Maximum gap near the Fermi level and distance to the site's neighbours of point defects in crystals that contain sulfur

Using Quantum ESPRESSO with PBEsol, maximum gap near the Fermi level and distance to the site's neighbours were calculated for 12 point defects in crystals that contain sulfur. The table gives the results.

```
crystal,crystal structure,defect,max. gap near the Fermi level (eV),mean distance to neighbours (Å)
ZnHgS2,P3m1,"Li-doped, cell of 36 atoms",0.7,2.35
WS2,–,"8.33% V, sheet",1.7,2.35
Cu2ZnSnS4,I-4,"Se-doped, cell of 40 atoms",0.4,2.47
Cd3HgS4,P-43m,"Cu-doped, cell of 32 atoms",0.4,2.27
VTl3S4,I-43m,"N-doped, cell of 32 atoms",1.5,1.65
Cd2SeS,P-4m2,"P-doped, +3% biaxial strain in the (001) plane, cell of 32 atoms",0.4,2.50
CdS,wurtzite,"Se-doped, cell of 36 atoms",1.0,2.62
ZnS,P6_3mc,"As-doped, cell of 48 atoms",1.6,2.38
SrS,rock salt,"I-doped, cell of 32 atoms",2.3,3.18
Tl3AsS3,R3m,"Te-doped, cell of 28 atoms",0.6,2.42
PtS2,–,"25% Al, sheet",1.4,2.41
ZrSO,P2_13,"Cl-doped, cell of 24 atoms",2.4,2.91
```

Averaged over the 3 crystals that contain cadmium, the maximum gap near the Fermi level is 0.6 eV, against 1.4 eV for the rest. Here the maximum gap near the Fermi level gives no useful hint about the distance to the site's neighbours.